Point defects in crystals that contain platinum: density of states near the Fermi level and distance to the site's neighbours

Here we report the density of states near the Fermi level and distance to the site's neighbours for 9 point defects in crystals that contain platinum, all calculated with r2SCAN using VASP.

| crystal | crystal structure | defect | DOS within 0.4 eV of the Fermi level (states/eV per atom) | mean distance to neighbours (Å) |
|---|---|---|---|---|
| Ag3Pt | Cu3Au type | Ir-doped, cell of 32 atoms | 0.39 | 2.8549 |
| NiPd2PtSi4 | P4mm | 25% Sb, −2.4% biaxial strain in the (001) plane | 0.40 | 2.8416 |
| PtSn4 | Ccce | 16.7% Pd | 0.34 | 2.8025 |
| PtSb2 | Pa-3 | 6.25% Bi | 0.15 | 2.7881 |
| AgPtRu2 | P3m1 | 5.56% Au | 0.72 | 2.7529 |
| MnPtSn | half-Heusler | 25% Ir | 0.57 | 2.6574 |
| Co3Pt5Si7Ge | Pm | 7.14% Al | 0.22 | 2.5772 |
| PdPtSi | I-4m2 | Ge-doped, cell of 24 atoms | 0.41 | 2.5147 |
| NiPtSi2 | P4mm | Fe-doped, cell of 32 atoms | 0.19 | 2.3326 |

We see no clear link between the distance to the site's neighbours and the density of states near the Fermi level across this table. Fe-doped NiPtSi2 shows the smallest distance to the site's neighbours (2.3326 Å), while Ir-doped Ag3Pt shows the largest (2.8549 Å).